Each row of the table below is one of 12 crystals that contain copper. The columns give the net spin moment per atom and volume per atom, which we calculated with rev-vdW-DF2 in VASP.

\begin{tabular}{lrrr}
\hline
crystal & structure & net moment per atom (μB) & volume per atom (Å³) \\
\hline
FeCuO4 & Amm2 & 0.05 & 9.736 \\
CuSn3O4 & Fmm2 & 0.00 & 17.446 \\
VCuTeSe & Pmm2 & 0.00 & 22.202 \\
CuGe2Sn3O6 & P4mm & 0.01 & 16.134 \\
CuSn7O8 & Cm & 0.06 & 18.025 \\
CdCu2Sn3O6 & P4mm & 0.02 & 15.055 \\
CrCuP2S6 & C2 & 0.30 & 18.832 \\
CuSn3O4 & P4/mmm & 0.05 & 15.719 \\
Ni3CuO4 & I4/mmm & 0.37 & 9.158 \\
CrCuTe2 & P-4m2 & 0.75 & 24.419 \\
CuSiO3 & Pmma & 0.20 & 11.616 \\
FeCuTeO & P4/nmm & 0.87 & 17.956 \\
\hline
\end{tabular}

We also compared the volume per atom with the net spin moment per atom, but in this table the two showed no clear relation.